Calculations with LDA, performed in GPAW, provide the mean nearest-neighbour distance, Fermi velocity and lattice parameter c of the 7 crystals of space group I4/mmm that contain aluminium gathered in the following table.

<table>
<tr><th>crystal</th><th>mean nearest-neighbour distance (Å)</th><th>mean Fermi velocity (×10⁵ m/s)</th><th>c (Å)</th></tr>
<tr><td>TaAl3</td><td>2.6864</td><td>3.271</td><td>8.446</td></tr>
<tr><td>Al2Co</td><td>2.4606</td><td>3.502</td><td>8.221</td></tr>
<tr><td>TiAl2</td><td>2.7567</td><td>4.588</td><td>11.586</td></tr>
<tr><td>TiAl3</td><td>2.6733</td><td>4.663</td><td>8.491</td></tr>
<tr><td>Al2Ir</td><td>2.5997</td><td>5.508</td><td>7.997</td></tr>
<tr><td>Al2Ni</td><td>2.5001</td><td>8.126</td><td>7.881</td></tr>
<tr><td>Al3Cu</td><td>2.7254</td><td>12.416</td><td>7.743</td></tr>
</table>

Crystals with a larger lattice parameter c tend to have a lower Fermi velocity. Not every pair follows this pattern. Although TiAl2 has a larger lattice parameter c than TaAl3, 11.586 Å versus 8.446 Å, its Fermi velocity of 4.588 ×10⁵ m/s is higher than that of TaAl3, which is 3.271 ×10⁵ m/s. The comparison of TiAl3 with Al2Co gives a further case of this kind. With a lattice parameter c of 8.491 Å, TiAl3 lies above Al2Co at 8.221 Å, and still its Fermi velocity (4.663 ×10⁵ m/s) is higher than that of Al2Co (3.502 ×10⁵ m/s). With lattice parameters c of 7.881 Å and 7.743 Å, Al2Ni and Al3Cu are almost alike in this respect, but their Fermi velocities, 8.126 ×10⁵ m/s and 12.416 ×10⁵ m/s, are clearly apart. Among these crystals, Al3Cu has the highest Fermi velocity, at 12.416 ×10⁵ m/s, while TaAl3 has the lowest, at 3.271 ×10⁵ m/s.